## Mean nearest-neighbour distance and density across crystals with the cubic Laves structure

For 12 crystals with the cubic Laves structure, the mean nearest-neighbour distance and density given here were computed with SCAN, using VASP. Mean atomic masses are listed for reference. They follow from the formulas rather than from the calculations.

| crystal | mean atomic mass (u) | mean nearest-neighbour distance (Å) | density (g/cm³) |
|---|---|---|---|
| Au2Pb | 200 | 2.979 | 15.8 |
| HfW2 | 182 | 2.815 | 17.0 |
| NbW2 | 154 | 2.781 | 14.9 |
| ZrW2 | 153 | 2.836 | 14.0 |
| CaPt2 | 143 | 2.824 | 13.3 |
| LaRu2 | 114 | 2.860 | 10.1 |
| CaPd2 | 84 | 2.855 | 7.5 |
| ZrV2 | 64 | 2.733 | 6.6 |
| LaAl2 | 64 | 3.037 | 4.8 |
| LaMg2 | 63 | 3.271 | 3.7 |
| CaAl2 | 31 | 2.982 | 2.5 |
| MgAl2 | 26 | 2.853 | 2.3 |

As a rule, though with exceptions, a crystal whose density is higher also has a higher mean atomic mass. Among the crystals that break the pattern are HfW2 and Au2Pb, where a higher density for HfW2 (17.0 g/cm³ against 15.8 g/cm³) goes with a lower mean atomic mass (182 u against 200 u). Au2Pb is less dense than HfW2 despite its heavier atoms, and the reason is the room each atom takes up: 21.070 Å³ against 17.776 Å³. Taking only the 3 crystals that contain aluminium, the density averages 3.2 g/cm³, whereas the others average 11.4 g/cm³. The highest density in the set belongs to HfW2 (17.0 g/cm³), and the lowest belongs to MgAl2 (2.3 g/cm³).